The following values of maximum shift of a host atom and outward shift of the neighbours were obtained from PBE calculations in the unnamed code for 11 point defects in crystals that contain gallium.

| crystal | crystal structure | defect | max. shift of a host atom (Å) | mean outward shift of neighbours (Å) |
|---|---|---|---|---|
| GaB6As | C2 | B vacancy (site 11 of 12), cell of 31 atoms | 1.07 | -0.180 |
| ScGa2InSe6 | P-3m1 | Ga-on-Sc antisite, cell of 40 atoms | 0.91 | 0.140 |
| Ga3As2P | P3m1 | As vacancy (site 2 of 2), +0.5% biaxial strain in the (0001) plane, cell of 23 atoms | 0.44 | -0.113 |
| GaInSbAs | P3m1 | As vacancy (next to 4 In), cell of 35 atoms | 0.43 | -0.362 |
| GaInN2 | Cm | Ga vacancy (site 2 of 3), cell of 35 atoms | 0.35 | 0.298 |
| Al2GaIn2P5 | Pm | In vacancy (site 4 of 4), cell of 39 atoms | 0.32 | -0.091 |
| Al2Ga3InN6 | Cm | N-on-Al antisite (site 1 of 2), cell of 36 atoms | 0.32 | 0.126 |
| Ga2AsP | C2 | Ga vacancy (next to 2 As and 2 P), cell of 35 atoms | 0.25 | -0.154 |
| GaIn5N6 | Pmm2 | N vacancy (site 3 of 4), cell of 23 atoms | 0.22 | -0.007 |
| AlGa2N3 | Cm | N vacancy (site 6 of 6), cell of 35 atoms | 0.14 | -0.036 |
| AlGa2In2As5 | R3m | As-on-Ga antisite (site 2 of 2), cell of 40 atoms | 0.12 | 0.087 |

Knowing the maximum shift of a host atom of a crystal in this table gives no clear indication of its outward shift of the neighbours. The maximum shift of a host atom ranges from 0.12 Å for the As-on-Ga antisite in AlGa2In2As5 to 1.07 Å for the B vacancy in GaB6As.